Calculations with PET-OMAD-S in UPET provided the volume per atom and density of 11 crystals that contain bismuth, which are presented in the following table. It should be added that the mean atomic mass follows from the formula alone and is not an outcome of the calculations.

| crystal | structure | volume per atom (Å³) | mean atomic mass (u) | density (g/cm³) |
|---|---|---|---|---|
| InAu4Bi | R3 | 20.1 | 185 | 15.3 |
| Pt2Bi3P | P2_1 | 22.7 | 175 | 12.8 |
| Ag3AuBi3Sb | Pmm2 | 24.3 | 159 | 10.9 |
| Ta2Nb2Bi3As | C2 | 21.1 | 156 | 12.3 |
| SrZrPd2Bi2 | R3m | 24.8 | 135 | 9.1 |
| Ag3Bi | P-6m2 | 20.4 | 133 | 10.9 |
| Ga2In2Bi2SbAs | R3m | 31.5 | 123 | 6.5 |
| Ca2Mg4Bi3As | P3m1 | 27.7 | 88 | 5.3 |
| CuBiO2 | P2_1/m | 15.9 | 76 | 8.0 |
| LaSc2BiO6 | P3m1 | 13.4 | 53 | 6.6 |
| V2BiSbO8 | P422 | 12.1 | 47 | 6.4 |

For most pairs of crystals in the table, the one with the higher density also has the higher mean atomic mass. One departure from the trend concerns CuBiO2 and Ga2In2Bi2SbAs. With 8.0 g/cm³ against 6.5 g/cm³, CuBiO2 has the higher density, but its mean atomic mass (76 u) is lower than that of Ga2In2Bi2SbAs (123 u). Of the two, Ga2In2Bi2SbAs is less dense even though its atoms are heavier. The reason is the volume per atom, 31.5 Å³ for Ga2In2Bi2SbAs and 15.9 Å³ for CuBiO2. With density values of 6.5 g/cm³ and 6.4 g/cm³, Ga2In2Bi2SbAs and V2BiSbO8 are almost indistinguishable in this respect, whereas their mean atomic mass values, 123 u and 47 u, are clearly distinct. Taking separately the 3 crystals that contain oxygen, one finds a mean density of 7.0 g/cm³ for them and of 10.4 g/cm³ for the rest.